Notes on crystals of four elements: net spin moments per atom

This table gives the net spin moments per atom of 9 crystals of four elements. The values are results of calculations with AM05 in Quantum ESPRESSO. The crystal structures had been relaxed beforehand with PBEsol. The mean atomic mass is not a result of the calculations. It follows directly from the formula.

\begin{tabular}{lrrr}
\hline
crystal & structure & mean atomic mass (u) & net moment per atom (μB) \\
\hline
MnZnCdTe3 & Imm2 & 102.59 & 0.833 \\
MnZnCdSe3 & Imm2 & 78.27 & 0.833 \\
MnIn4FeO8 & F-43m & 49.86 & 0.655 \\
Co2Cu2PtIr & P3m1 & 105.38 & 0.655 \\
Sr2RuBiO6 & Fm-3m & 58.13 & 0.299 \\
Sr2FeBiO6 & Fm-3m & 53.61 & 0.293 \\
Al2Co2NiCu & P-4m2 & 49.01 & 0.206 \\
HfTiV2O8 & P2 & 38.02 & 0.166 \\
Fe2CoNiB4 & Pm & 34.07 & 0.141 \\
\hline
\end{tabular}

On the whole, the mean atomic mass is higher where the net spin moment per atom is larger. This is a tendency, not a law. MnZnCdSe3 is an exception. Its net spin moment per atom is larger than that of Co2Cu2PtIr (0.833 μB against 0.655 μB). Yet its mean atomic mass, 78.27 u, is lower than that of Co2Cu2PtIr, 105.38 u. Consider the 3 crystals that contain manganese. Their mean net spin moment per atom is 0.774 μB. The remaining crystals average 0.293 μB.